The table below lists the volume per atom, band gap and maximum zone-centre phonon frequency without LO shift of 16 crystals that contain potassium, calculated with AM05 in SIESTA.

| crystal | structure | volume per atom (Å³) | band gap (eV) | max. phonon at Γ, no LO shift (cm⁻¹) |
|---|---|---|---|---|
| KBaI2Br | P4/mmm | 55.2 | 3.57 | 154 |
| K6SeC | R-3m | 41.6 | 0.00 | 287 |
| KGeI2Br | P4/mmm | 37.9 | 0.22 | 74 |
| KMgBi | P4/nmm | 33.7 | 0.46 | 253 |
| CsK2P | Heusler | 33.6 | 1.16 | 124 |
| KHgAs | P6_3mc | 32.9 | 0.00 | 162 |
| KMgSb | P4/nmm | 31.9 | 1.37 | 270 |
| KCdSb | P4/nmm | 30.9 | 0.00 | 150 |
| KLaBrN | R3m | 25.3 | 2.19 | 368 |
| KMgP | P4/nmm | 25.0 | 1.78 | 348 |
| K2SnO2 | Immm | 20.7 | 0.00 | 333 |
| KF | rock salt | 19.3 | 6.19 | 170 |
| KCaZrBiO6 | F-43m | 14.3 | 1.05 | 800 |
| KTiBiO4 | P4/nmm | 14.1 | 2.27 | 861 |
| KCaZrNbO6 | F-43m | 13.3 | 2.25 | 890 |
| K2TaSbO6 | Fm-3m | 12.8 | 1.91 | 855 |

The volume per atom ranges from 12.8 Å³ for K2TaSbO6 to 55.2 Å³ for KBaI2Br. Where the maximum zone-centre phonon frequency without LO shift is higher, the volume per atom is in most cases smaller. For K6SeC and KCdSb, the tendency is reversed. Although K6SeC has the higher maximum zone-centre phonon frequency without LO shift (287 cm⁻¹ against 150 cm⁻¹), its volume per atom of 41.6 Å³ is larger than that of KCdSb, 30.9 Å³. KLaBrN and KF also depart from the tendency. The maximum zone-centre phonon frequency without LO shift of KLaBrN is higher (368 cm⁻¹ versus 170 cm⁻¹), but its volume per atom of 25.3 Å³ is larger than the 19.3 Å³ of KF.